# Computed ionisation energy, minimum direct gap and electron affinity for films with (11-20) faces that contain phosphorus

We collect here the ionisation energy, minimum direct gap and electron affinity of 14 films with (11-20) faces that contain phosphorus. PW91 calculations in GPAW provide every value. The structures we use had previously been relaxed with a different method, PBEsol.

| crystal | crystal structure | film | ionisation energy (eV) | minimum direct gap (eV) | electron affinity (eV) |
|---|---|---|---|---|---|
| GaInSbP(11-20) | R3m | 8.4 Å | 4.709 | 1.0 | 3.80 |
| Zn2Si2Sb2AsP(11-20) | – | 8 Å, P at the surface | 4.993 | 0.7 | 4.60 |
| Al2SbP(11-20) | R3m | 8.2 Å | 5.028 | 1.2 | 4.10 |
| In3As2P(11-20) | P3m1 | 8.5 Å | 5.037 | 1.0 | 4.04 |
| GaIn2As2P(11-20) | P3m1 | 8.3 Å | 5.065 | 1.1 | 3.96 |
| GaInBP3(11-20) | P3m1 | 7.5 Å | 5.078 | 1.1 | 4.12 |
| In3AsP2(11-20) | P3m1 | 10.5 Å | 5.091 | 1.0 | 4.12 |
| Ga2AsP(11-20) | R3m | 7.8 Å | 5.119 | 1.7 | 3.97 |
| AlInP2(11-20) | P3m1 | 18.0 Å | 5.292 | 1.6 | 3.98 |
| GaInAsP(11-20) | P3m1 | 6.1 Å | 5.337 | 1.4 | 4.29 |
| Ga2InAs2P(11-20) | P3m1 | 4.0 Å | 5.362 | 1.8 | 3.66 |
| Ga2PN(11-20) | P3m1 | 7.0 Å | 5.372 | 1.2 | 4.22 |
| Al2AsP(11-20) | R3m | 13.8 Å | 5.388 | 1.3 | 4.47 |
| Al2GaAsP2(11-20) | P3m1 | 3.9 Å | 5.777 | 2.1 | 3.77 |

A higher ionisation energy usually goes with a larger minimum direct gap, although the trend is not strict. Compare In3AsP2(11-20) with Al2SbP(11-20): the ionisation energy of In3AsP2(11-20), 5.091 eV, exceeds that of Al2SbP(11-20), 5.028 eV, yet the minimum direct gap of In3AsP2(11-20), 1.0 eV, is smaller than the 1.2 eV of Al2SbP(11-20).